Using PBE as implemented in VASP 6.6.1, we computed the band gap and surface energy of 9 films with (010) faces that contain phosphorus. The table below summarizes these values.

```
crystal,crystal structure,film,band gap (eV),surface energy (J/m²)
Zr2NiP(010),P2_1/m,5.5 Å,0.00,1.97
Ru2AsP(010),Pmc2_1,12.9 Å,0.00,1.86
MoAsP(010),Cmc2_1,17.3 Å,0.00,0.95
TaNbAsP(010),Pc,14.5 Å,0.00,1.91
Al6SbAs4P(010),Cm,12.3 Å,0.87,0.71
AlIn2AsP2(010),Imm2,12.4 Å,1.21,0.59
AlGa3AsP3(010),Cm,7.9 Å,1.27,0.71
Al4AsP3(010),Cm,7.9 Å,1.35,0.82
AlGa2As2P(010),Imm2,4.0 Å,1.78,0.51
```

As a rule, though not without exceptions, a larger band gap goes along with a lower surface energy in this set. An exception is Al4AsP3(010): its band gap is larger than that of AlIn2AsP2(010) (1.35 eV against 1.21 eV), yet its surface energy is higher (0.82 J/m² against 0.59 J/m²). The highest surface energy in the table belongs to Zr2NiP(010) (1.97 J/m²), and the lowest belongs to AlGa2As2P(010) (0.51 J/m²).